**Formation energies across crystals that contain selenium**

For 8 crystals that contain selenium, formation energies were calculated with PBE in VASP and are tabulated below. The column of mean atomic mass follows directly from each formula.

```
crystal,mean atomic mass (u),formation energy (eV/atom)
CaMg2HgSe4 (R3m),75.6,-1.08
Zn5SnSe3S3 (P3m1),64.9,-0.62
Hf3P2SeS2 (Amm2),92.6,-1.05
Hg2Pb3Se2S3 (R3m),127.7,-0.31
Na4SeO5 (P-1),25.1,-1.32
Sc2CdSe4 (P-42m),74.0,-1.19
Cd2HgSe2S (Imm2),102.6,-0.47
Mg6SeS5 (P3m1),32.1,-1.39
```

Where the mean atomic mass is higher, the formation energy is usually higher too. An exception is CaMg2HgSe4: its mean atomic mass is higher than that of Zn5SnSe3S3 (75.6 u against 64.9 u), yet its formation energy is lower (−1.08 eV/atom against −0.62 eV/atom).

The 3 crystals that contain mercury have a mean formation energy of −0.62 eV/atom, against −1.11 eV/atom for the rest. The formation energy ranges from −1.39 eV/atom for Mg6SeS5 to −0.31 eV/atom for Hg2Pb3Se2S3.